### Point defects in crystals that contain aluminium: density of states near the Fermi level and substitution energy

Below are 18 point defects in crystals that contain aluminium with their density of states near the Fermi level and substitution energy. The values come from PBEsol calculations run in VASP 6.6.1.

```
crystal,crystal structure,defect,DOS within 0.4 eV of the Fermi level (states/eV per atom),substitution energy (eV)
Al5Co2,P6_3/mmc,"Hg-doped, cell of 28 atoms",0.4,1.99
Al2Cu,P-3m1,"Ga-doped, cell of 27 atoms",0.3,0.08
Al3Cu,C2/m,"Ga-doped, cell of 36 atoms",0.3,0.04
AlGaAsN,R3m,"Hg-doped, cell of 28 atoms",0.1,0.96
TiNbAl12W2,I4/mmm,"Ga-doped, cell of 32 atoms",0.3,0.12
Al2CuRu,P4/mmm,"Si-doped, cell of 32 atoms",0.4,0.40
Al5FeCu4,P4/mmm,"Ru-doped, cell of 40 atoms",0.3,-0.56
Al2Pt,antifluorite,"Ge-doped, cell of 24 atoms",0.4,0.62
Mg3AlPt2,Fd-3m,"Cu-doped, cell of 24 atoms",0.4,1.78
Al5CuW2,P4/mmm,"Ge-doped, cell of 32 atoms",0.2,0.53
TiAl2Mo3C2,P3m1,"N-doped, cell of 32 atoms",0.5,-1.25
AlCu,R-3m,"Ga-doped, cell of 32 atoms",0.3,0.14
Li2AlGa2Ge,Cm,"Pb-doped, cell of 24 atoms",0.2,0.57
ScAl,CsCl type,"W-doped, cell of 32 atoms",0.7,2.07
LaMg2Al3,P6/mmm,"Au-doped, cell of 36 atoms",0.5,-1.43
NbAlCo2,Heusler,"Fe-doped, cell of 32 atoms",0.5,0.11
Al8CdCu3,Cmmm,"Ag-doped, cell of 24 atoms",0.3,0.39
Mn2AlB2,Cmmm,"Mo-doped, cell of 25 atoms",0.6,0.60
```

The substitution energy ranges from -1.43 eV for Au-doped LaMg2Al3 to 2.07 eV for W-doped ScAl. Sorted by density of states near the Fermi level, the crystals show no orderly pattern in their substitution energies.